Table: density and mean nearest-neighbour distance for crystals that contain magnesium

For this entry we calculated the density and mean nearest-neighbour distance of 18 crystals that contain magnesium, using PET-OMat-S as implemented in UPET. No calculation is needed for the mean atomic mass: it follows from the chemical formula. Whether all of these crystals can be made is not something these calculations reveal. Some of them exist only on paper.

```
crystal               density (g/cm³)  mean nearest-neighbour distance (Å)  mean atomic mass (u)
MgCuO2 (P-6m2)                  4.450                               2.0445                 29.96
MgZrO3 (I4/mcm)                 4.275                               2.1231                 32.71
Mg2ZnCdO4 (P4/mmm)              5.444                               2.2259                 36.30
MgCdSi2P4 (I-4)                 3.070                               2.3427                 39.60
MgAgN (half-Heusler)            5.767                               2.3910                 48.73
MgZnHg2S4 (P3m1)                5.309                               2.4618                 77.39
MgSc4CdS8 (F-43m)               3.047                               2.5299                 40.93
MgCdSn2P4 (I-4)                 3.998                               2.5525                 62.25
MgMn6Ga3As3 (P-6m2)             7.016                               2.5541                 60.61
MgCd2SnS4 (P3m1)                3.783                               2.5647                 62.01
MgSiSb2 (I-42d)                 3.964                               2.6701                 73.98
MgZn2 (P6_3/mmc)                5.145                               2.7331                 51.69
YMg3Si2 (P6/mmm)                2.922                               2.8144                 36.33
Y2MgNiAu (Cmmm)                 6.884                               2.8250                 91.56
LiMgHgPd (F-43m)                8.071                               2.8274                 84.56
MgCd3Ge2 (Pn-3m)                5.936                               2.8447                 84.47
CaMgMn2Bi4 (Pmm2)               7.935                               3.0441                126.27
Sr7Mg (P-6m2)                   2.647                               4.0908                 79.71
```

The mean nearest-neighbour distance ranges from 2.0445 Å for MgCuO2 up to 4.0908 Å for Sr7Mg. There is a rough trend in the table: a larger mean nearest-neighbour distance mostly comes with a higher mean atomic mass. An exception to watch for is YMg3Si2. Its mean nearest-neighbour distance of 2.8144 Å is above the 2.4618 Å of MgZnHg2S4, and still its mean atomic mass (36.33 u) is lower than that of MgZnHg2S4 (77.39 u). The mean nearest-neighbour distance barely differs between YMg3Si2 (2.8144 Å) and Y2MgNiAu (2.8250 Å). The mean atomic mass does: 36.33 u against 91.56 u.